The table below lists the volume per atom and effective electron mass of 8 crystals that contain mercury, all calculated with PBE+D3(BJ) in Quantum ESPRESSO 7.5.

```
crystal    structure  volume per atom (Å³)  electron mass (mₑ)
HgO             Pnma                  16.9               1.207
Hg3SeS2           C2                  24.6               0.772
CaHgF4          Cmmm                  16.7               0.605
CdHgCl4         C2/m                  25.7               0.423
CdHgBr4         C2/m                  29.6               0.291
CdHgBr4        P-4m2                  33.1               0.291
HgICl          P-4m2                  33.9               0.189
NaLiHgTe2      P-4m2                  30.0               0.074
```

The table spans volume per atom values from 16.7 Å³ for CaHgF4 up to 33.9 Å³ for HgICl. A larger effective electron mass mostly comes with a smaller volume per atom in this table, though not in every case. Exceptions exist. For HgO, the effective electron mass is 1.207 mₑ and the volume per atom 16.9 Å³, for CaHgF4 they are 0.605 mₑ and 16.7 Å³, so the effective electron mass of HgO is larger while its volume per atom is larger.